# Films that contain germanium: work function and surface energy

The following table gathers 15 films that contain germanium. For each of them, the work function and surface energy were obtained by calculation with r2SCAN in the unnamed code.

```
crystal            crystal structure    film  work function (eV)  surface energy (J/m²)
GeN2(110)                       Pa-3   9.9 Å               5.119                   2.71
WSiGe(100)                      I4mm   6.5 Å               4.930                   2.49
Ti2Pt2SiGe(11-20)                R3m   6.2 Å               4.269                   2.21
NiGe(100)                       Pnma  10.8 Å               4.757                   1.97
Ru2SiGe(100)                    P2_1  19.2 Å               4.620                   1.94
NbGe2(11-20)                  P6_222   5.8 Å               4.169                   1.77
TiPdGe(10-10)                  P-62m  13.2 Å               4.391                   1.71
TiSiGe(001)                     C2/c   4.3 Å               3.757                   1.61
Y2Ni2Ge(100)                    Immm   8.2 Å               3.461                   1.42
LaCuAuGe2(100)                 I-4m2   6.4 Å               3.935                   1.26
TiNiGe2(100)                  Pmn2_1   5.8 Å               4.555                   1.24
RhGe(001)                      P2_13   4.8 Å               4.524                   1.18
NiPdGe2(100)                  Pmn2_1   3.5 Å               4.978                   1.15
YPt2Ge2(110)                  P4/nmm   8.4 Å               4.269                   1.09
GeSb2Te4(10-11)                 R-3m  11.3 Å               4.915                   0.19
```

The surface energy and the work function do not appear to be related in any clear way for these crystals. Of all the crystals in the table, GeN2(110) has the largest work function, 5.119 eV, and Y2Ni2Ge(100) the smallest, 3.461 eV.